The table lists maximum atomic spin moment, work function and density of states near the Fermi level for 10 films that contain manganese, calculated with PBE in VASP 6.6.1. All crystal structures had been relaxed with PBEsol before these calculations.

| crystal | crystal structure | film | max. spin moment of an atom (μB) | work function (eV) | DOS within 0.2 eV of the Fermi level (states/eV per atom) |
|---|---|---|---|---|---|
| MnGa2Ni4Re(100) | – | 8 Å, Re at the surface | 3.2 | 4.872 | 1.002 |
| MnP(100) | – | 8 Å, P at the surface | 2.2 | 4.815 | 0.798 |
| MnAs(100) | Pnma | 8.1 Å | 3.2 | 4.803 | 0.614 |
| MnAl2B6(10-11) | – | 12 Å, Mn at the surface | 3.0 | 4.692 | 0.280 |
| Nb5Mn3Cr2(010) | – | 11 Å, Cr at the surface | 1.7 | 4.554 | 1.075 |
| Mn3CrTe4(10-10) | P-3m1 | 10.7 Å | 3.8 | 4.527 | 0.685 |
| NaMnH4(010) | Cmmm | 10.2 Å | 2.9 | 4.477 | 0.218 |
| NbMn(010) | – | 11 Å, Mn at the surface | 1.8 | 4.409 | 1.036 |
| Mn3Sn(0001) | P6_3/mmc | 8.5 Å | 2.7 | 4.399 | 1.052 |
| CaMnBi2(100) | P4/nmm | 9.0 Å | 3.2 | 3.558 | 0.649 |

No pattern connecting work function and maximum atomic spin moment emerges from this table. The largest work function belongs to MnGa2Ni4Re(100), at 4.872 eV, and the smallest work function to CaMnBi2(100), at 3.558 eV.